Crystals of space group I4/mmm that contain iodine: density, band gap and mean nearest-neighbour distance

Listed below are 9 crystals of space group I4/mmm that contain iodine with their density, band gap and mean nearest-neighbour distance, as computed with PBE in VASP.

| crystal | density (g/cm³) | band gap (eV) | mean nearest-neighbour distance (Å) |
|---|---|---|---|
| CsAuI3 | 5.269 | 0.79 | 2.99 |
| Cs2HgPdI6 | 4.937 | 0.93 | 3.00 |
| Mg4Cd2P2ICl5 | 3.541 | 0.30 | 2.61 |
| CsRb3I2Br2 | 3.296 | 3.83 | 3.63 |
| CsK3I2Br2 | 2.951 | 3.79 | 3.48 |
| Na12I2BrClO4 | 2.913 | 1.94 | 2.51 |
| Li4AsI | 2.803 | 0.00 | 2.83 |
| Na4AsI | 2.520 | 0.00 | 3.18 |
| K4AsI | 2.171 | 0.00 | 3.56 |

Of the crystals listed, CsRb3I2Br2 has the largest mean nearest-neighbour distance (3.63 Å) and Na12I2BrClO4 the smallest (2.51 Å). The mean nearest-neighbour distance does not vary in any consistent way with the density among these crystals. The series Li4AsI 2.83 Å, Na4AsI 3.18 Å, K4AsI 3.56 Å replaces one element by heavier members of its group, and the mean nearest-neighbour distance grows at each step.

Volumes calculated with PBE tend to exceed measured values by a small amount, so the resulting densities are somewhat low.